# Calculated band gaps, crystals that contain cadmium

The table covers 11 crystals that contain cadmium. Their band gaps were not measured but calculated, using LDA as implemented in Elk 10.4.9. All crystal structures came from an earlier relaxation with PBE+D3(BJ). The mean atomic mass was worked out from the formula and was not part of the computed results.

| crystal | structure | band gap (eV) | mean atomic mass (u) |
|---|---|---|---|
| CdHgBr4 | P-4m2 | 1.45 | 105.4 |
| ZnCdI2Br2 | Pmm2 | 1.66 | 98.6 |
| CdSe | P3_221 | 0.35 | 95.7 |
| Cd2PI | R3m | 0.00 | 95.7 |
| Cd2PI | P3m1 | 0.00 | 95.7 |
| CdBr2 | R-3m | 2.42 | 90.7 |
| CdS | rock salt | 0.00 | 72.2 |
| CdS | NiAs type | 0.43 | 72.2 |
| CdSnO2 | P4mm | 0.49 | 65.8 |
| CdO | P4/nmm | 0.00 | 64.2 |
| Mg2CdCl6 | P-31m | 3.91 | 41.5 |

The 3 crystals that contain bromine averaged 1.84 eV in band gap, while all other crystals averaged 0.65 eV. The table showed no evident trend linking the band gap to the mean atomic mass.